The table below lists the density and formation energy of 12 crystals of three elements, as calculated with LDA in SIESTA 5.4.2. Volumes calculated with LDA tend to be slightly smaller than measured values, so the resulting densities are slightly too high.

```
crystal            density (g/cm³)  formation energy (eV/atom)
TaAlRu2 (Heusler)             12.1                       -0.73
RuBiO3 (R3m)                   9.8                       -1.21
Ga2SbN (Cm)                    6.2                       -0.17
ZrHf3Se8 (P-3m1)               7.6                       -1.38
Si8GeC7 (P3m1)                 3.4                       -0.12
NbNO (C2/m)                    5.1                       -2.20
Ir3WO8 (P2/m)                 11.7                       -1.53
Be3CdO4 (Pm)                   4.6                       -2.38
GeSnTe2 (P4/mmm)               6.5                       -0.17
CuAsH4 (Cmmm)                  4.6                        0.31
ZrZnIr2 (Heusler)             15.0                       -0.72
SiSn3Se8 (C2/m)                5.7                       -0.19
```

The values of the density and of the formation energy appear largely unrelated in the present selection. At the upper end of the formation energy values stands CuAsH4, with 0.31 eV/atom. At the lower end stands Be3CdO4, with -2.38 eV/atom. For the subset of 4 crystals that contain oxygen, the average formation energy amounts to -1.83 eV/atom, whereas the other crystals give an average of -0.40 eV/atom.